We calculated the density and volume per atom of 15 crystals that contain praseodymium with PBE. The calculations were run in VASP. The results are in the table. We did not calculate the mean atomic mass. It comes directly from the formula of each crystal.

| crystal | density (g/cm³) | mean atomic mass (u) | volume per atom (Å³) |
|---|---|---|---|
| PrBe3Si (I4mm) | 4.43 | 39.2 | 14.70 |
| PrMgH (P-6m2) | 5.20 | 55.4 | 17.68 |
| PrScO (Immm) | 4.62 | 67.3 | 24.20 |
| LiPr3N2 (P6/mmm) | 5.59 | 76.3 | 22.64 |
| LiPr3N2 (P-3m1) | 5.31 | 76.3 | 23.84 |
| PrYSe3 (cubic perovskite) | 4.92 | 93.3 | 31.50 |
| Pr2B (I4/mmm) | 6.55 | 97.5 | 24.73 |
| Pr2B (CdI2 type) | 5.63 | 97.5 | 28.78 |
| KPrI4 (P-6m2) | 2.58 | 114.6 | 73.88 |
| Pr4O (Pm-3m) | 6.96 | 115.9 | 27.66 |
| PrBiC (P4/mmm) | 7.05 | 120.6 | 28.42 |
| Pr3Mo (P4/mmm) | 7.47 | 129.7 | 28.84 |
| Cs3Pr (Cu3Au type) | 2.94 | 134.9 | 76.14 |
| PrW2I2 (P6_3/mmc) | 9.57 | 152.5 | 26.46 |
| Pr4Hg (P6/mmm) | 5.12 | 152.8 | 49.52 |

The volume per atom is largest for Cs3Pr, at 76.14 Å³. It is smallest for PrBe3Si, at 14.70 Å³. The volume per atom and the mean atomic mass tend to rise together. A crystal with a larger volume per atom usually has a higher mean atomic mass too. Compare PrYSe3 with PrW2I2. The volume per atom is larger for PrYSe3 (31.50 Å³) than for PrW2I2 (26.46 Å³). But the mean atomic mass of PrYSe3 (93.3 u) is lower than that of PrW2I2 (152.5 u).